# Computed electron affinity and ionisation energy in a set of films that contain arsenic

Calculations with SCAN in VASP gave the electron affinity and ionisation energy of 13 films that contain arsenic, which are collected in the table. The crystal structures had been relaxed beforehand with a different method, PBEsol.

```
crystal,crystal structure,film,electron affinity (eV),ionisation energy (eV)
AlAs(10-10),wurtzite,10.4 Å,3.77,5.60
AlGa3AsP3(11-20),R3m,7.8 Å,4.18,5.58
MgGeAs2(010),Pna2_1,12.6 Å,4.16,5.42
Mg2AsI(11-20),P3m1,6.2 Å,3.80,4.99
Mg2AsCl(11-20),R3m,4.4 Å,3.54,5.56
In2SbAs(11-20),P3m1,8.9 Å,3.89,5.04
AlGa2In2As5(010),Cm,8.2 Å,3.89,5.24
AlIn2AsP2(11-20),P3m1,8.2 Å,3.98,5.48
As3P(10-11),R-3m,5.4 Å,4.03,4.14
GaIn4AsP4(010),Cm,4.1 Å,3.65,5.56
Ga3AsP2(100),I-4m2,3.9 Å,3.55,5.49
GaInAs2(11-20),R3m,4.2 Å,3.57,5.34
Al6SbAs5(10-10),P31m,6.1 Å,4.52,5.47
```

The values of the ionisation energy and of the electron affinity appear unrelated in this table. The largest electron affinity in the table is that of Al6SbAs5(10-10), at 4.52 eV, and the smallest is that of Mg2AsCl(11-20), at 3.54 eV. Of the crystals listed, 5 contain aluminium. Their mean electron affinity is 4.07 eV, while that of the others is 3.77 eV.